# Density and band gap of crystals of space group Pm-3m that contain tellurium

Using VASP with PBEsol, I calculated the density and band gap of 10 crystals of space group Pm-3m that contain tellurium, as listed below. The mean atomic mass was not a result of the calculations but followed from the formula.

```
crystal	mean atomic mass (u)	density (g/cm³)	band gap (eV)
Sn3PbTe4	134.2	7.052	0.00
Te	127.6	6.779	0.00
Sn4Te3Se	117.1	6.518	0.00
CaSn3Te4	113.3	6.023	0.00
Cu3SbTe4	102.8	7.447	0.00
Ba4TeS3	96.6	4.647	1.77
Sr4TeS3	71.8	4.069	2.00
Ca4TeS3	48.0	3.211	1.87
Mg3TeC	42.5	3.979	0.73
Mg4TeS3	40.1	3.386	1.76
```

The density and the band gap tended to move in opposite directions: where the density was higher, the band gap was mostly smaller. Ba4TeS3 and Mg3TeC did not fit this. The density of Ba4TeS3 was higher (4.647 g/cm³ against 3.979 g/cm³), but its band gap was larger, 1.77 eV against 0.73 eV. Down one group, the band gap did not move consistently in one direction, as the series Mg4TeS3 1.76 eV, Ca4TeS3 1.87 eV, Sr4TeS3 2.00 eV, Ba4TeS3 1.77 eV showed.

As is usual for PBEsol, the calculated band gaps were likely smaller than measured ones.